This page collects the calculated ionisation energy and effective hole mass of 10 single layers, obtained with r2SCAN+D3(BJ) in VASP 6.6.1.

```
crystal    ionisation energy (eV)  hole mass (mₑ)
TiSn2S6                       6.7           0.340
GaS                           6.5           3.359
PtSnSe2S2                     6.3           0.518
W2MoS6                        6.0           0.611
ZrHfSe4                       5.9           0.197
SiP2                          5.9           1.765
SiS2                          5.8           0.622
InSbS                         5.5           1.062
BiSbTe3                       5.3           0.391
BiSb3Te6                      5.2           0.501
```

At 6.7 eV, the ionisation energy of TiSn2S6 is the highest in the table. At 5.2 eV, that of BiSb3Te6 is the lowest. Across these crystals, ionisation energy and effective hole mass do not follow each other in any clear way. The 3 crystals that contain antimony have a mean ionisation energy of 5.3 eV, the others one of 6.2 eV.